This file covers 9 crystals that contain silicon. Their minimum direct gaps are results of calculations with rev-vdW-DF2 in VASP 6.6.1, not measured values. Prior to these calculations, all structures had been relaxed using PBE. Mean atomic masses are derived from the formulas and do not depend on the calculations.

```
crystal,structure,minimum direct gap (eV),mean atomic mass (u)
Si7Sn,P-43m,0.22,39.41
Si2Sn,I-4m2,0.33,58.29
Si2Sn,C2/m,0.58,58.29
SnSiO4,Pmn2_1,1.76,35.13
ZnSiN2,R-3m,2.64,30.37
SiGeO4,Cmmm,2.72,27.45
ZnSiN2,Pna2_1,3.51,30.37
SiC,wurtzite,3.96,20.05
ZrHfSi2O8,I-4m2,5.02,37.82
```

- In general, a larger minimum direct gap is accompanied by a lower mean atomic mass, with some exceptions.
- One case that departs from this is ZrHfSi2O8, whose minimum direct gap of 5.02 eV exceeds the 2.72 eV of SiGeO4, while its mean atomic mass of 37.82 u is higher than the 27.45 u of SiGeO4.
- Averaged over the 4 crystals that contain tin, the minimum direct gap is 0.72 eV, while the remaining crystals average 3.57 eV.